### Crystals of three elements, maximum atomic spin moments from calculation

We report calculated maximum atomic spin moments for 13 crystals of three elements. Calculations used LDA in FLEUR MaX-R8.1. Input structures were relaxed with PBEsol in a separate step. The mean atomic mass is not a calculated quantity. It follows directly from the chemical formula.

```
crystal	max. spin moment of an atom (μB)	mean atomic mass (u)
Al4Co3Ni (Im-3m)	0.00	43
BaRuO3 (cubic perovskite)	0.56	57
TaAl2Co (Fmmm)	0.57	73
FeNi3B2 (Fmm2)	1.18	42
CdCoSe2 (R3m)	1.37	82
Co2PtIr (C2/m)	1.58	126
Co3Ni3Pt2 (P-4m2)	1.68	93
CoNiPt (Imm2)	1.77	104
AlFe3H (Pm-3m)	1.86	39
PrAl2Au2 (P4/nmm)	2.09	118
Fe3PdN (Pm-3m)	2.22	58
NaMnAs (P4/nmm)	3.05	51
MgMn3Te4 (P-43m)	4.32	87
```

The maximum atomic spin moment of MgMn3Te4, 4.32 μB, is the maximum of the set. The minimum, 0.00 μB, belongs to Al4Co3Ni. Mean atomic mass varies independently of maximum atomic spin moment across the listed crystals, as far as the table shows. The 6 crystals that contain cobalt have a mean maximum atomic spin moment of 1.16 μB, against 2.18 μB for the remainder.